Calculated gap between filled and empty levels, outward shift of the neighbours, defect formation energy and maximum shift of a host atom of point defects in crystals that contain zinc

This table contains gap between filled and empty levels, outward shift of the neighbours, defect formation energy and maximum shift of a host atom of 11 point defects in crystals that contain zinc, computed at the r2SCAN level with VASP 6.6.1.

| crystal | crystal structure | defect | gap between filled and empty levels (eV) | mean outward shift of neighbours (Å) | defect formation energy (eV) | max. shift of a host atom (Å) |
|---|---|---|---|---|---|---|
| Y2ZnS4 | spinel | Y-on-Zn antisite, cell of 28 atoms | 0.000 | 0.2 | -2.49 | 0.2 |
| Ba2ZnGe2O7 | P-42_1m | Ba vacancy, cell of 23 atoms | 0.000 | 0.2 | 10.76 | 0.4 |
| K4ZnAsP | R3m | P-on-As antisite, cell of 28 atoms | 1.230 | -0.1 | 0.24 | 0.1 |
| ZnAl2S4 | spinel | Al vacancy, cell of 27 atoms | 0.000 | 0.1 | 6.94 | 0.2 |
| Zn2Cd2SeS3 | Pm | S vacancy (site 1 of 3), cell of 31 atoms | 2.206 | -0.3 | 2.36 | 0.6 |
| ZnAl4CdO8 | F-43m | O vacancy (next to 3 Al and 1 Zn), cell of 27 atoms | 2.504 | -0.1 | 6.37 | 0.4 |
| Mg5ZnO6 | P31m | Mg vacancy (site 2 of 2), cell of 35 atoms | 0.000 | 0.2 | 9.12 | 0.3 |
| ZnCd3S4 | Cm | S vacancy (site 1 of 4), cell of 31 atoms | 1.594 | -0.1 | 2.99 | 0.7 |
| Mg3Zn5O8 | Imm2 | O vacancy (site 4 of 4), cell of 31 atoms | 2.198 | -0.1 | 4.63 | 0.3 |
| Mg3Zn3SeS5 | P3m1 | Se-on-S antisite (site 5 of 5), cell of 36 atoms | 2.460 | 0.1 | 0.24 | 0.1 |
| MgZn2O3 | R3 | Mg vacancy (site 1 of 2), cell of 23 atoms | 0.000 | 0.2 | 8.87 | 0.2 |

- Crystals with a larger outward shift of the neighbours mostly have a smaller gap between filled and empty levels.
- Not all crystals follow this pattern. For the Se-on-S antisite in Mg3Zn3SeS5, the outward shift of the neighbours is 0.1 Å and thus larger than the -0.1 Å of the P-on-As antisite in K4ZnAsP, while the gap between filled and empty levels of the Se-on-S antisite in Mg3Zn3SeS5 (2.460 eV) is larger than that of the P-on-As antisite in K4ZnAsP (1.230 eV).
- Averaged over the 3 crystals that contain cadmium, the gap between filled and empty levels is 2.101 eV. The remaining crystals average 0.736 eV.